Table contents: band gap and surface energy of 9 films that contain sulfur, from LDA calculations performed with CP2K.

| crystal | crystal structure | film | band gap (eV) | surface energy (J/m²) |
|---|---|---|---|---|
| NiS(11-20) | R3m | 18.8 Å | 0.00 | 1.040 |
| TiMo2S4(010) | C2/m | 4.7 Å | 0.00 | 1.380 |
| BiSbTe2S(010) | Pm | 14.7 Å | 0.38 | 0.455 |
| SnPb2S3(001) | Immm | 12.4 Å | 0.45 | 0.466 |
| GeSnS2(010) | Cm | 5.9 Å | 0.49 | 0.506 |
| GeSnTeS(11-20) | R3m | 8.3 Å | 0.67 | 0.366 |
| PbSnS2(110) | P4/mmm | 5.9 Å | 1.33 | 0.209 |
| Bi2SO2(100) | I4/mmm | 7.6 Å | 1.40 | 0.689 |
| ZrSO(001) | P2_13 | 5.6 Å | 2.21 | 1.535 |

Surface energy varies independently of band gap across the listed crystals, as far as the table shows. The surface energy of ZrSO(001), 1.535 J/m², is the maximum of the set. The minimum, 0.209 J/m², belongs to PbSnS2(110). Crystals that contain tin (4 in total) show a mean surface energy of 0.387 J/m², compared with 1.020 J/m² for the others.